Change in volume per atom and distance to the site's neighbours of thallium-doped crystals

The 7 thallium-doped crystals in the table are listed with their change in volume per atom and distance to the site's neighbours. These were obtained from calculations with SevenNet-0 in SevenNet 0.13.0.

```
crystal      crystal structure                      defect  change in volume (%)  mean distance to neighbours (Å)
CdAl2O4                 spinel  Tl-doped, cell of 28 atoms                 1.408                             2.18
AlInCdO4                  Imma  Tl-doped, cell of 28 atoms                 1.582                             2.27
CdSnS3                     R-3  Tl-doped, cell of 30 atoms                 2.039                             2.66
Zn3Hg2PbSe6                 Cm  Tl-doped, cell of 36 atoms                 0.985                             2.81
Mg2Pt                   I4/mcm  Tl-doped, cell of 24 atoms                 1.271                             2.87
Rb2Zr3OF12                R-3m  Tl-doped, cell of 36 atoms                -0.074                             2.90
Cs2TeCl6                 Fm-3m  Tl-doped, cell of 36 atoms                -1.779                             3.73
```

The distance to the site's neighbours tends to fall as the change in volume per atom rises. Tl-doped CdSnS3 and Tl-doped CdAl2O4 run against this tendency. Tl-doped CdSnS3 has the larger change in volume per atom, 2.039 % against 1.408 %, but its distance to the site's neighbours, 2.66 Å, is larger than the 2.18 Å of Tl-doped CdAl2O4. Highest value of distance to the site's neighbours: Tl-doped Cs2TeCl6, 3.73 Å. Lowest value: Tl-doped CdAl2O4, 2.18 Å.